Below are 7 crystals of space group Pmm2 that contain tellurium. The columns give their lattice parameter a, shear modulus, Poisson's ratio and longitudinal speed of sound. These values come from PET-OMat-S+D3(BJ) calculations in UPET.

```
crystal     a (Å)  shear modulus (GPa)  Poisson's ratio  longitudinal speed of sound (km/s)
Mg8Te7Se   4.4944                10.31           0.3767                                 3.7
Cd4Te2SeS  4.4309                13.21           0.3692                                 3.4
Cd8Te7Se   4.5795                11.86           0.3668                                 3.1
Cd4Te3S    4.4897                13.15           0.3612                                 3.3
Zn8Te7Se   4.2711                20.51           0.3198                                 3.7
YAgTeS     4.3702                26.41           0.2668                                 3.7
Al5Sb3Te3  4.2695                21.77           0.2651                                 3.9
```

The lattice parameter a mostly falls as the shear modulus grows. A few crystals may break this pattern. Compare Cd8Te7Se with Mg8Te7Se. The shear modulus is higher for Cd8Te7Se, at 11.86 GPa against 10.31 GPa. The lattice parameter a of Cd8Te7Se, 4.5795 Å, is nevertheless larger than that of Mg8Te7Se, 4.4944 Å. 3 crystals contain cadmium. Their mean lattice parameter a is 4.5000 Å. The mean for the others is 4.3513 Å.